# Crystals of space group Cmmm: maximum atomic spin moments

For this exercise I calculated the maximum atomic spin moments of 7 crystals of space group Cmmm with WC, running FLEUR MaX-R8.1, and collected the results in the table below. The crystal structures come from an earlier relaxation with PBEsol. The mean atomic mass column is taken from the formula, not from the calculations.

```
crystal    max. spin moment of an atom (μB)  mean atomic mass (u)
Ti3VO8                                 0.74                  26.9
HfTi2CrN4                              1.44                  47.8
Fe3Ni                                  2.39                  56.6
FeCo                                   2.57                  57.4
GdCo3Ni2                               6.82                  75.2
SrEu                                   6.93                 119.8
FeW                                    1.88                 119.8
```

As a rule, where the maximum atomic spin moment is larger, the mean atomic mass is higher too. Not every pair fits. The mean atomic mass of FeCo is lower than that of FeW (57.4 u against 119.8 u), although the maximum atomic spin moment of FeCo is larger (2.57 μB against 1.88 μB).